### Computed density of states near the Fermi level and Fermi velocity of selected crystals that contain nickel

The following entries cover 6 crystals that contain nickel. Their density of states near the Fermi level and Fermi velocity are calculated values, obtained with r2SCAN+rVV10 in VASP 6.6.1. The calculations start from structures relaxed beforehand with PBE+D3(BJ).

\begin{tabular}{lrrr}
\hline
crystal & structure & DOS within 0.2 eV of the Fermi level (states/eV per atom) & mean Fermi velocity (×10⁵ m/s) \\
\hline
NiS & P4/nmm & 0.99 & 3.573 \\
NiPtS2 & R3m & 0.54 & 5.267 \\
Ni2TeS & R3m & 0.54 & 5.434 \\
NiPtSe2 & R3m & 0.54 & 5.978 \\
NiTe2 & CdI2 type & 0.50 & 6.222 \\
NiPtTe2 & R3m & 0.49 & 7.402 \\
\hline
\end{tabular}

The Fermi velocity and the density of states near the Fermi level broadly move in opposite directions: where the former is higher, the latter is usually lower. Of the crystals listed, NiS has the highest density of states near the Fermi level, at 0.99 states/eV per atom, and NiPtTe2 the lowest, at 0.49 states/eV per atom.